**Crystals of space group Pmn2_1 that contain phosphorus: lattice parameter c, shear modulus and minimum optical phonon frequency**

We look at 6 crystals of space group Pmn2_1 that contain phosphorus. The table gives their lattice parameter c, shear modulus and minimum optical phonon frequency. The values were calculated in UPET 0.3.1 with PET-MAD-S 1.6.

```
crystal  c (Å)  shear modulus (GPa)  min. optical phonon at Γ (cm⁻¹)
RuWP2     6.19                83.22                             96.3
OsBiP     6.43                97.19                             74.5
OsSbP     6.33               117.39                            101.8
LiBiPCl   4.45                15.01                             47.5
In2SbP    6.21                24.86                             42.5
Ru2AsP    6.18                84.57                             94.3
```

- The shear modulus ranges from 15.01 GPa for LiBiPCl to 117.39 GPa for OsSbP.
- The minimum optical phonon frequency and the shear modulus mostly rise together. A crystal with a higher minimum optical phonon frequency usually has a higher shear modulus.
- The trend has exceptions. One is RuWP2. Its minimum optical phonon frequency is 96.3 cm⁻¹, above the 74.5 cm⁻¹ of OsBiP. But its shear modulus, 83.22 GPa, is lower than the 97.19 GPa of OsBiP.